### Crystals of space group P4/mmm: volume per atom, elastic constant C44 and elastic constant C33

Below are the volume per atom, elastic constant C44 and elastic constant C33 of 13 crystals of space group P4/mmm. The values are results of PET-OMat-S calculations carried out with UPET.

```
crystal,volume per atom (Å³),C44 (GPa),C33 (GPa)
Al2PtRh,14.148,87.20,294.61
Sr2NiOsO6,12.666,64.55,234.48
Zr2NiAg,18.209,39.69,155.36
Ni3PtRu4,12.947,167.92,337.86
TiAl5Rh,16.278,70.17,206.89
Zr2CuPt,18.102,35.60,156.21
Ga2NiPt,13.873,48.18,172.33
Sc3AlCu2,17.962,61.35,104.74
Fe2NiRh,12.511,93.40,262.86
Sr2MnPtO6,12.573,67.66,141.56
AlTlSeS,23.377,15.89,50.32
Mg4P2Se,21.798,31.82,136.41
Fe2NiIr,12.551,97.05,266.19
```

With 167.92 GPa, Ni3PtRu4 has the highest elastic constant C44 in the table, while AlTlSeS has the lowest, 15.89 GPa. A higher elastic constant C33 usually goes together with a higher elastic constant C44 in this table. The trend is broken by Zr2CuPt and Sc3AlCu2. With 156.21 GPa, Zr2CuPt has a higher elastic constant C33 than Sc3AlCu2 with 104.74 GPa, but the elastic constant C44 of Zr2CuPt (35.60 GPa) is lower than that of Sc3AlCu2 (61.35 GPa).